# Results for point defects in crystals that contain oxygen: density of states near the Fermi level, maximum shift of a host atom and defect formation energy

For 9 point defects in crystals that contain oxygen, I calculated the density of states near the Fermi level, maximum shift of a host atom and defect formation energy with r2SCAN as implemented in the unnamed code. The results are collected in the following table.

```
crystal	crystal structure	defect	DOS within 0.4 eV of the Fermi level (states/eV per atom)	max. shift of a host atom (Å)	defect formation energy (eV)
Zr4O	R-3	O interstitial, cell of 31 atoms	0.56	0.045	0.4
CaMn2Si4O12	C2	O vacancy (site 3 of 6), cell of 37 atoms	0.05	0.125	5.1
Sr2AlMoO6	Fm-3m	O vacancy, cell of 39 atoms	0.24	0.130	5.5
Ba3Ti2TaO9	P4/mmm	Ti vacancy, cell of 29 atoms	0.33	0.198	10.3
Sr4AlMoO8	Cmmm	O vacancy (next to 1 Al), cell of 27 atoms	0.16	0.301	5.0
TaWO4	P-42_1m	O vacancy (next to 2 Ta and 1 W), cell of 23 atoms	0.36	0.366	6.2
Ba3FeBi2O9	P-3m1	O vacancy (next to 2 Bi), cell of 29 atoms	0.11	0.371	1.9
Ba3HfPb2O9	P4/mmm	Hf-on-Ba antisite (site 2 of 2), cell of 30 atoms	0.10	0.501	4.9
IrWO5	Amm2	W vacancy, cell of 27 atoms	0.45	0.550	9.8
```

The density of states near the Fermi level and the defect formation energy do not appear to be related in any clear way here. Of the crystals in the table, the Ti vacancy in Ba3Ti2TaO9 has the highest defect formation energy (10.3 eV) and the O interstitial in Zr4O the lowest (0.4 eV). All defects considered here are neutral. I give their energies for atoms exchanged with the pure elements.